Calculated values of band gap and density for 14 crystals that contain oxygen follow. Method: rSCAN, program: VASP. Mean atomic mass comes from the formula, not from the calculations.

| crystal | structure | band gap (eV) | mean atomic mass (u) | density (g/cm³) |
|---|---|---|---|---|
| SrGeCO | P3m1 | 0.000 | 47 | 4.1 |
| TiWO4 | I-4m2 | 0.000 | 49 | 7.5 |
| Ba2YCu3O7 | Pmmm | 0.000 | 51 | 6.5 |
| CuO | rock salt | 0.000 | 40 | 7.2 |
| VInO4 | Cmmm | 0.900 | 38 | 5.7 |
| TiO2 | rutile | 2.153 | 27 | 4.2 |
| HfTi3O8 | C2/m | 2.272 | 38 | 5.7 |
| SnO2 | P3_121 | 2.328 | 50 | 5.0 |
| La2SnPbO6 | R-3 | 2.640 | 70 | 7.3 |
| TaBiO4 | Cmcm | 2.643 | 76 | 8.9 |
| LiTa2AgO6 | R3 | 2.679 | 57 | 8.2 |
| TiSnPb2O6 | I4mm | 2.903 | 68 | 8.7 |
| Y2O3 | P-3m1 | 4.676 | 45 | 5.6 |
| SiO2 | Ima2 | 6.427 | 20 | 1.9 |

The mean atomic mass and the band gap do not follow each other in any clear way here.